Listed here are 6 crystals of space group R3m together with their density of states near the Fermi level and Fermi velocity. The values come from vdW-DF-cx calculations run in SIESTA. Before these calculations, all structures were relaxed with PBE. The column for mean atomic mass needs no calculation, since the formula determines it.

| crystal | mean atomic mass (u) | DOS within 0.2 eV of the Fermi level (states/eV per atom) | mean Fermi velocity (×10⁵ m/s) |
|---|---|---|---|
| HfMoCN | 75.1 | 0.390 | 5.07 |
| HfNbCN | 74.4 | 0.335 | 6.61 |
| MgGeBiP | 84.2 | 0.378 | 7.21 |
| HfCrCN | 64.1 | 0.480 | 3.21 |
| HfWCN | 97.1 | 0.309 | 6.40 |
| ZrTiCS | 45.8 | 0.383 | 3.03 |

Crystals with a higher mean atomic mass tend to have a higher Fermi velocity as well. One exception is HfMoCN. Its mean atomic mass of 75.1 u is higher than the 74.4 u of HfNbCN, but its Fermi velocity, 5.07 ×10⁵ m/s, is lower than that of HfNbCN, 6.61 ×10⁵ m/s. Along the group series HfCrCN 3.21 ×10⁵ m/s, HfMoCN 5.07 ×10⁵ m/s, HfWCN 6.40 ×10⁵ m/s, the Fermi velocity increases without a break.